Below, the table shows the mean nearest-neighbour distance, basal-plane Drude plasma energy and product of resistivity and mean free path of 10 crystals that contain tantalum, as we calculate them with PBEsol in VASP.

<table>
<tr><th>crystal</th><th>structure</th><th>mean nearest-neighbour distance (Å)</th><th>basal-plane Drude plasma energy (eV)</th><th>resistivity × mean free path (×10⁻¹⁶ Ω m²)</th></tr>
<tr><td>TiTa2CN2</td><td>P-3m1</td><td>2.160</td><td>8.304</td><td>6.07</td></tr>
<tr><td>TaNb5</td><td>P-3m1</td><td>2.819</td><td>7.876</td><td>4.62</td></tr>
<tr><td>TaAu3</td><td>P4/mmm</td><td>2.856</td><td>7.208</td><td>8.67</td></tr>
<tr><td>TaIrRuGe</td><td>P4mm</td><td>2.613</td><td>6.529</td><td>8.59</td></tr>
<tr><td>Ta2Re3</td><td>R-3m</td><td>2.717</td><td>6.308</td><td>8.50</td></tr>
<tr><td>Zr2TaC2N</td><td>P-3m1</td><td>2.266</td><td>6.185</td><td>10.98</td></tr>
<tr><td>TaVN</td><td>P3m1</td><td>2.051</td><td>4.919</td><td>10.09</td></tr>
<tr><td>TaAlCoPt</td><td>P4mm</td><td>2.531</td><td>4.704</td><td>12.83</td></tr>
<tr><td>TaAl</td><td>P4/mmm</td><td>2.803</td><td>4.692</td><td>13.14</td></tr>
<tr><td>Ta2B</td><td>I4/mcm</td><td>2.450</td><td>3.841</td><td>11.49</td></tr>
</table>

The mean nearest-neighbour distance ranges from 2.051 Å for TaVN up to 2.856 Å for TaAu3. The mean nearest-neighbour distance does not follow the basal-plane Drude plasma energy in any clear way here.